Summary of minimum direct gap and electron affinity for films with (11-20) faces

The following table gives the minimum direct gap and electron affinity of 6 films with (11-20) faces, as calculated in CP2K with PBE.

```
crystal          crystal structure                     film  minimum direct gap (eV)  electron affinity (eV)
Al4AsP3(11-20)                 R3m                    9.8 Å                      1.2                   4.768
CdZnS2(11-20)                  R3m                    6.0 Å                      2.0                   3.981
Pb3TeSeS(11-20)               P3m1                    4.4 Å                      1.6                   3.238
Al2CS(11-20)                  P3m1                    6.9 Å                      1.6                   3.195
AlN(11-20)                       –  11 Å, Al at the surface                      3.0                   2.872
SrPbF4(11-20)                 R-3m                    4.2 Å                      5.4                   1.540
```

In most cases, a larger minimum direct gap goes together with a smaller electron affinity. Comparing CdZnS2(11-20) with Al2CS(11-20) shows an exception. The minimum direct gap of CdZnS2(11-20) is larger (2.0 eV against 1.6 eV), while its electron affinity is larger (3.981 eV against 3.195 eV). Of the crystals in the table, SrPbF4(11-20) has the largest minimum direct gap, at 5.4 eV, and Al4AsP3(11-20) has the smallest, at 1.2 eV.